### Crystals that contain manganese compared by degree of spin polarisation near the Fermi level and net spin moment per atom

We calculated the degree of spin polarisation near the Fermi level and net spin moment per atom for 7 crystals that contain manganese, using PBE in Quantum ESPRESSO 7.5, and collected the results in the table that follows. The mean atomic mass is just the formula worked out, not something the calculations produce.

| crystal | structure | mean atomic mass (u) | degree of spin polarisation (%) | net moment per atom (μB) |
|---|---|---|---|---|
| Mn6AlGaC2 | Fm-3m | 45.04 | 39.9 | 0.8 |
| MnBO3 | R-3c | 22.75 | 100.0 | 0.8 |
| Mn2Ru3 | Immm | 82.62 | 5.2 | 0.7 |
| MnCd2Cu | P4/mmm | 85.83 | 50.4 | 0.9 |
| Mn2Ni2N | Cmmm | 48.25 | 24.8 | 1.2 |
| MnCo2Au | Pmm2 | 92.44 | 65.0 | 1.8 |
| MnNiBi2 | P-3m1 | 132.90 | 28.9 | 1.0 |

MnBO3 comes out with the highest degree of spin polarisation near the Fermi level in the table, 100.0 %, while Mn2Ru3 has the lowest, 5.2 %. Sorting by degree of spin polarisation near the Fermi level leaves the net spin moments per atom scattered, so for this set there is no clear link between them.